With PBE in VASP, the formation energies were calculated for 9 crystals of three elements, and the table collects the results. No calculation is needed for the mean atomic mass, which follows from the formula.

```
crystal	formation energy (eV/atom)	mean atomic mass (u)
LaOs4Bi12 (Im-3)	0.155	200.45
Y2ZnRh (P4/mmm)	-0.601	86.53
ErAlFe (Amm2)	-0.319	83.36
MgCu2Sn (P6_3/mmc)	-0.073	67.53
Co5Ge3C (P6_3/mcm)	-0.022	58.29
Na5AgF6 (P2/m)	-2.424	28.07
LiAsO3 (R-3)	-1.582	25.97
TiSi3O8 (P-4)	-2.853	21.68
ScB2N3 (C2/m)	-1.103	18.10
```

Of the crystals listed, LaOs4Bi12 has the highest formation energy, at 0.155 eV/atom, and TiSi3O8 the lowest formation energy, at -2.853 eV/atom. Crystals with a higher mean atomic mass tend to have a higher formation energy as well. A counterexample is Y2ZnRh, whose mean atomic mass of 86.53 u is higher than the 58.29 u of Co5Ge3C, while its formation energy, -0.601 eV/atom, is lower than the -0.022 eV/atom found for Co5Ge3C.